# Table of maximum gap near the Fermi level and maximum shift of a host atom for point defects in crystals that contain oxygen

This update covers 15 point defects in crystals that contain oxygen, with the maximum gap near the Fermi level and maximum shift of a host atom of each calculated with PBE in the unnamed plane-wave code.

| crystal | crystal structure | defect | max. gap near the Fermi level (eV) | max. shift of a host atom (Å) |
|---|---|---|---|---|
| Mn2NiO3 | P-3m1 | O interstitial, cell of 49 atoms | 0.4 | 1.64 |
| MgZn3O4 | Pm-3m | F interstitial, cell of 33 atoms | 0.8 | 1.82 |
| Sr2TiSnO6 | I4/m | Ti-on-Sr antisite, cell of 30 atoms | 1.2 | 1.32 |
| NaLaSeO | R3m | Cu interstitial, cell of 29 atoms | 1.5 | 0.41 |
| Mg2GeSnO6 | R3 | Ge interstitial, cell of 41 atoms | 1.8 | 0.69 |
| Ba3Nb2ZnO9 | P-3m1 | Nb vacancy, cell of 29 atoms | 1.9 | 0.29 |
| TaInO4 | P2/c | O vacancy (next to 1 In and 2 Ta), cell of 23 atoms | 2.2 | 0.72 |
| CsInWMoO8 | P3m1 | O vacancy (site 4 of 4), cell of 35 atoms | 2.5 | 0.90 |
| SiGeO4 | P2_1/c | Si-on-Ge antisite, cell of 36 atoms | 2.7 | 0.09 |
| Sc2ZnGeO6 | R3 | Zn-on-Sc antisite (site 1 of 2), cell of 40 atoms | 3.1 | 0.17 |
| BaSnP2O8 | C2/m | O vacancy (site 2 of 3), cell of 35 atoms | 3.2 | 0.31 |
| Si3GeO8 | P2/m | Si-on-Ge antisite, cell of 48 atoms | 3.6 | 0.09 |
| Hf3GeO8 | C2 | O vacancy (site 4 of 4), cell of 23 atoms | 3.7 | 0.37 |
| LuYAl2O6 | Imm2 | Lu vacancy, cell of 39 atoms | 4.7 | 0.18 |
| SiO2 | C2 | O vacancy (site 2 of 8), cell of 23 atoms | 4.9 | 0.35 |

Where the maximum shift of a host atom is larger, the maximum gap near the Fermi level is usually smaller. The O vacancy in SiO2 and the Si-on-Ge antisite in SiGeO4 go against this. The maximum shift of a host atom of the O vacancy in SiO2 is larger (0.35 Å versus 0.09 Å), but its maximum gap near the Fermi level, 4.9 eV, is larger than the 2.7 eV of the Si-on-Ge antisite in SiGeO4. Splitting the table, we find a mean maximum gap near the Fermi level of 3.7 eV for the 3 crystals that contain silicon and 2.2 eV for the others. At the top end of the maximum gap near the Fermi level column is the O vacancy in SiO2 (4.9 eV), and at the bottom end is the O interstitial in Mn2NiO3 (0.4 eV).